# Table of elastic constant C11, Young's modulus and elastic constant C12 for crystals of space group I4/mmm

The table lists the elastic constant C11, Young's modulus and elastic constant C12 of 10 crystals of space group I4/mmm, calculated with PBEsol in VASP. No calculation is needed for the mean atomic mass, which the formula fixes.

| crystal | C11 (GPa) | Young's modulus (GPa) | mean atomic mass (u) | C12 (GPa) |
|---|---|---|---|---|
| Rb2PtH4 | 21 | 18.5 | 53 | 11.12 |
| GaAu2 | 134 | 27.1 | 155 | 126.56 |
| K2CaH4 | 47 | 35.7 | 17 | 6.55 |
| BaMg2Si2 | 108 | 97.9 | 48 | 22.09 |
| Mg3Zn2Se5 | 131 | 108.3 | 60 | 40.52 |
| BaFe2As2 | 164 | 119.4 | 80 | 53.81 |
| ScCu2Si2 | 204 | 184.4 | 46 | 80.13 |
| Al2Co | 188 | 186.0 | 38 | 156.03 |
| Zr2TiN3 | 489 | 411.6 | 45 | 215.58 |
| ZrTa2C3 | 576 | 518.4 | 82 | 221.43 |

Crystals with a higher elastic constant C11 tend to have a higher elastic constant C12, though not in every case. One exception is K2CaH4. It has a higher elastic constant C11 than Rb2PtH4, 47 GPa against 21 GPa, but a lower elastic constant C12, 6.55 GPa against 11.12 GPa. At 576 GPa, the elastic constant C11 of ZrTa2C3 is the highest in the table. That of Rb2PtH4, at 21 GPa, is the lowest.